## Crystals of space group Cmmm that contain gallium compared by bulk modulus and Poisson's ratio

The table lists the bulk modulus and Poisson's ratio of 9 crystals of space group Cmmm that contain gallium, calculated with PET-OMat-S in UPET.

\begin{tabular}{lrr}
\hline
crystal & bulk modulus (GPa) & Poisson's ratio \\
\hline
Ta3BeGa & 173.1 & 0.27 \\
GaIn3 & 41.5 & 0.42 \\
Ta3ZnGa & 175.8 & 0.27 \\
Ti2AlGa & 108.7 & 0.26 \\
Ce2GaSb4As & 58.4 & 0.36 \\
Sc3GaN4 & 191.0 & 0.24 \\
Sc4AlGaN6 & 193.8 & 0.21 \\
Al3Ga & 64.6 & 0.39 \\
HfMnGa2 & 93.4 & 0.32 \\
\hline
\end{tabular}

The bulk modulus ranges from 41.5 GPa for GaIn3 to 193.8 GPa for Sc4AlGaN6. As a tendency, the bulk modulus is lower where the Poisson's ratio is higher. Ta3ZnGa breaks this tendency: its Poisson's ratio is higher than that of Ti2AlGa (0.27 against 0.26), yet its bulk modulus is higher (175.8 GPa against 108.7 GPa).